Sheets that contain sulfur compared by electron affinity, ionisation energy and band gap

Here we collect calculated values of the electron affinity, ionisation energy and band gap for 8 sheets that contain sulfur. Every value comes from r2SCAN calculations run in VASP 6.6.1. Structural relaxation was carried out earlier with rev-vdW-DF2 and not repeated for these calculations.

```
crystal,form,electron affinity (eV),ionisation energy (eV),band gap (eV)
GeS,single layer,3.236,5.17,1.93
MoS2,single layer,4.259,6.12,1.86
CdSnP2S6,3 layers,3.894,5.75,1.85
GeSnS3,2 layers,3.933,5.71,1.77
Ge2SeS,2 layers,3.453,4.92,1.46
WS2,3 layers,4.036,5.40,1.36
Sc2Ge2S5,single layer,4.972,6.18,1.21
CrPS4,2 layers,4.883,6.08,1.20
```

The ionisation energy and the electron affinity tend to rise together: a higher ionisation energy mostly goes with a larger electron affinity. Compare CdSnP2S6 with WS2. The ionisation energy is 5.75 eV for CdSnP2S6 and 5.40 eV for WS2, so CdSnP2S6 has the higher ionisation energy, but its electron affinity is smaller: 3.894 eV against 4.036 eV. The highest ionisation energy in the table belongs to Sc2Ge2S5, at 6.18 eV, and the lowest to Ge2SeS, at 4.92 eV.